The minimum direct gap and ionisation energy shown for the following 9 films that contain indium were obtained by calculation, with r2SCAN+D3(BJ) as the method and VASP as the code. The crystal structures had been relaxed with r2SCAN before these calculations.

<table>
<tr><th>crystal</th><th>crystal structure</th><th>film</th><th>minimum direct gap (eV)</th><th>ionisation energy (eV)</th></tr>
<tr><td>InBSb2(11-20)</td><td>P3m1</td><td>6.1 Å</td><td>0.444</td><td>4.036</td></tr>
<tr><td>GaIn2SbAs2(010)</td><td>Imm2</td><td>19.3 Å</td><td>0.641</td><td>4.743</td></tr>
<tr><td>In2SbAs(11-20)</td><td>R3m</td><td>6.7 Å</td><td>0.794</td><td>4.959</td></tr>
<tr><td>Ga2InSbAs2(11-20)</td><td>P3m1</td><td>8.5 Å</td><td>1.179</td><td>4.991</td></tr>
<tr><td>In2O3(100)</td><td>C2/m</td><td>11.6 Å</td><td>1.242</td><td>6.539</td></tr>
<tr><td>Ga3In2As4P(11-20)</td><td>R3m</td><td>8.2 Å</td><td>1.513</td><td>5.260</td></tr>
<tr><td>GaInSbP(11-20)</td><td>P3m1</td><td>4.2 Å</td><td>1.721</td><td>5.441</td></tr>
<tr><td>InAs(110)</td><td>zinc blende</td><td>4.3 Å</td><td>1.892</td><td>5.327</td></tr>
<tr><td>LuInO3(10-11)</td><td>R-3</td><td>9.2 Å</td><td>2.313</td><td>5.265</td></tr>
</table>

The ionisation energy ranges from 4.036 eV for InBSb2(11-20) to 6.539 eV for In2O3(100). As a rule, the ionisation energy is higher where the minimum direct gap is larger, though the trend is not strict. For LuInO3(10-11) and In2O3(100), the relation is reversed. The minimum direct gap of LuInO3(10-11) is larger (2.313 eV against 1.242 eV), but its ionisation energy is lower (5.265 eV against 6.539 eV). Taking only the 5 crystals that contain antimony, the ionisation energy averages 4.834 eV. The remaining crystals average 5.598 eV.